Results for crystals of three elements: densities of states near the Fermi level

The values below are densities of states near the Fermi level of 9 crystals of three elements, computed with revPBE as implemented in SIESTA 5.4.2. A prior relaxation with PBEsol provided the crystal structures for these calculations. The mean atomic mass requires no calculation beyond the formula itself.

| crystal | structure | mean atomic mass (u) | DOS within 0.2 eV of the Fermi level (states/eV per atom) |
|---|---|---|---|
| Zr2AlN3 | I4/mmm | 41.9 | 0.20 |
| Zr2CS | P6_3/mmc | 56.6 | 0.20 |
| CaHf2Pb2 | P4/nmm | 162.3 | 1.06 |
| Si2GeC | Pmn2_1 | 35.2 | 0.13 |
| GaPd2Sb | Pmn2_1 | 101.1 | 0.29 |
| Nb6InPb | Pm-3 | 109.9 | 1.51 |
| CrWN2 | P-6m2 | 66.0 | 0.75 |
| Ni2PdPt | Pmmm | 104.7 | 1.44 |
| VCr5Co4 | P4/mmm | 54.7 | 0.87 |

In this table, mean atomic mass and density of states near the Fermi level tend to rise together. GaPd2Sb has a higher mean atomic mass than VCr5Co4 (101.1 u against 54.7 u), yet its density of states near the Fermi level is lower: 0.29 states/eV per atom against 0.87 states/eV per atom. The density of states near the Fermi level ranges from 0.13 states/eV per atom for Si2GeC to 1.51 states/eV per atom for Nb6InPb.